Crystals that contain iodine: volume per atom and maximum atomic spin moment

This table covers 6 crystals that contain iodine. Its columns give the volume per atom and maximum atomic spin moment. The numbers come from PBE calculations run in VASP 6.6.1.

| crystal | volume per atom (Å³) | max. spin moment of an atom (μB) |
|---|---|---|
| CsMnI3 (P6_3/mmc) | 42.3 | 4.325 |
| Cs2MnNiI6 (P-3m1) | 40.9 | 4.303 |
| Cs2MnCoI6 (P-3m1) | 40.9 | 4.253 |
| Mn2PI (R-3m) | 20.2 | 3.733 |
| Cr2PI (Amm2) | 19.9 | 3.082 |
| Co2SeI2O (P4mm) | 22.3 | 0.918 |

The maximum atomic spin moment and the volume per atom tend to move together. Where the maximum atomic spin moment is larger, the volume per atom is usually larger too. A few crystals may not follow this. Take Mn2PI and Co2SeI2O as a counterexample. Their maximum atomic spin moment values are 3.733 μB and 0.918 μB. Their volume per atom values are 20.2 Å³ and 22.3 Å³. So Mn2PI has the larger maximum atomic spin moment, but its volume per atom is smaller. The table contains 3 crystals that contain caesium. For these, the mean volume per atom comes to 41.4 Å³. For all others it comes to 20.8 Å³.